Results for crystals of space group Cmm2: lattice parameter b, estimated Vickers hardness and lattice parameter c

Below are 9 crystals of space group Cmm2. For each, the lattice parameter b, estimated Vickers hardness and lattice parameter c were calculated. The calculations used MACE-MPA-0 in MACE.

```
crystal,b (Å),estimated Vickers hardness (GPa),c (Å)
AlIn3Sb2As2,8.91,3.04,6.31
Al2In2Sb3As,8.90,3.23,6.30
AlIn3Sb2P2,8.74,3.38,6.20
Si5Sn2C,7.83,3.62,5.71
Ga2In2SbP3,8.37,4.34,5.97
Si5GeSn2,8.13,4.57,5.89
Ga2In2AsP3,8.20,4.93,5.84
Al2In2AsP3,8.19,5.35,5.78
AlGa3P2N2,6.98,6.05,5.17
```

Crystals with a larger lattice parameter c mostly have a lower estimated Vickers hardness. Si5GeSn2 is an exception. Its lattice parameter c is larger than that of Si5Sn2C, 5.89 Å against 5.71 Å. Yet its estimated Vickers hardness is higher, 4.57 GPa against 3.62 GPa. The mean estimated Vickers hardness is 3.50 GPa for the 4 crystals that contain antimony. It is 4.90 GPa for the remaining ones.